## Calculated work function and density of states near the Fermi level for films that contain cobalt

Below are the work function and density of states near the Fermi level of 12 films that contain cobalt. None of these values is measured: each was calculated with r2SCAN, using the unnamed code. The geometries come from an earlier relaxation with PBEsol.

```
crystal	crystal structure	film	work function (eV)	DOS within 0.2 eV of the Fermi level (states/eV per atom)
CoTe2(010)	Pnnm	12.4 Å	4.8	0.38
Co2SbAs(010)	Cm	11.0 Å	5.0	0.63
Co3TeSe3(001)	–	11 Å, Te at the surface	4.7	0.81
AlCoCu(110)	I4mm	10.0 Å	4.8	0.57
CoGe(100)	C2/m	5.7 Å	4.5	0.73
VCo2WSi2(010)	Pmc2_1	20.4 Å	4.5	0.78
CoAgSn2(100)	Pmn2_1	5.8 Å	4.2	0.76
FeCo2(001)	Cmcm	10.2 Å	5.0	0.82
CoMo(101)	P4/mmm	8.5 Å	5.0	1.13
CoCu2(100)	C2/m	12.2 Å	4.9	0.61
AlCo(110)	CsCl type	8.0 Å	4.9	0.61
CoNiSi2(001)	P2_1	4.4 Å	4.8	0.54
```

At the top of the range for density of states near the Fermi level is CoMo(101), with 1.13 states/eV per atom. At the bottom is CoTe2(010), with 0.38 states/eV per atom. In this table there is no clear relation between the density of states near the Fermi level and the work function.